We calculated the volume per atom and basal-plane lattice thermal conductivity at 300 K of 13 crystals that contain sodium. The method was PET-OMat-S. The program was UPET 0.3.1. The results are collected in the table below. Note the mean atomic mass in the table. It depends only on the formula and is not a calculation result.

```
crystal     structure  volume per atom (Å³)  mean atomic mass (u)  basal-plane lattice thermal conductivity at 300 K (W/(m K))
NaRhO2           R-3m                  11.1                    39                                                         42.6
NaTaO3            R3c                  12.2                    50                                                          3.3
NaIrS2          P-3m1                  18.4                    70                                                         20.2
NaZnP          P4/nmm                  19.1                    40                                                          2.7
NaLi2LaP2       P-3m1                  19.2                    40                                                          2.5
NaMgP          P4/nmm                  21.6                    26                                                          2.4
NaInS2           R-3m                  21.6                    50                                                          2.4
NaS          P6_3/mmc                  22.6                    28                                                          1.4
NaLi2LaSb2      P-3m1                  24.8                    70                                                          3.1
NaInSe2          R-3m                  25.0                    74                                                          1.7
NaLi2LaBi2      P-3m1                  26.3                    99                                                          2.5
NaBiTe2          R-3m                  33.7                   122                                                          1.0
KNaTe          P4/nmm                  35.9                    63                                                          1.3
```

A pattern appears when we sort by basal-plane lattice thermal conductivity at 300 K. As the basal-plane lattice thermal conductivity at 300 K becomes higher, the volume per atom mostly becomes smaller. Some crystals may break the pattern. Not every crystal follows this trend. Compare NaLi2LaBi2 with NaS. NaLi2LaBi2 has the higher basal-plane lattice thermal conductivity at 300 K of the two, 2.5 W/(m K) against 1.4 W/(m K). Yet its volume per atom is larger, 26.3 Å³ against 22.6 Å³.